Summary of calculated entropy at 298 K and lattice parameter c in crystals with the hcp structure

We calculated the entropy at 298 K and lattice parameter c of 9 crystals with the hcp structure with PET-OMAD-S, using UPET, and collect the results here.

```
crystal  entropy at 298 K (J/(K·mol of atoms))  c (Å)
Na                                       47.45   6.06
Pb                                       66.06   5.74
Lu                                       49.26   5.45
Zr                                       39.32   5.11
Hf                                       45.84   4.99
Ti                                       30.18   4.58
Ir                                       35.53   4.42
Ru                                       26.82   4.24
Be                                        8.98   3.55
```

Of all the crystals listed, Pb has the highest entropy at 298 K (66.06 J/(K·mol of atoms)) and Be the lowest (8.98 J/(K·mol of atoms)). As a rule, the entropy at 298 K is higher where the lattice parameter c is larger, with some exceptions. The trend does not hold for Na and Pb. With 6.06 Å against 5.74 Å, Na has the larger lattice parameter c, and still its entropy at 298 K, at 47.45 J/(K·mol of atoms), is lower than that of Pb, at 66.06 J/(K·mol of atoms).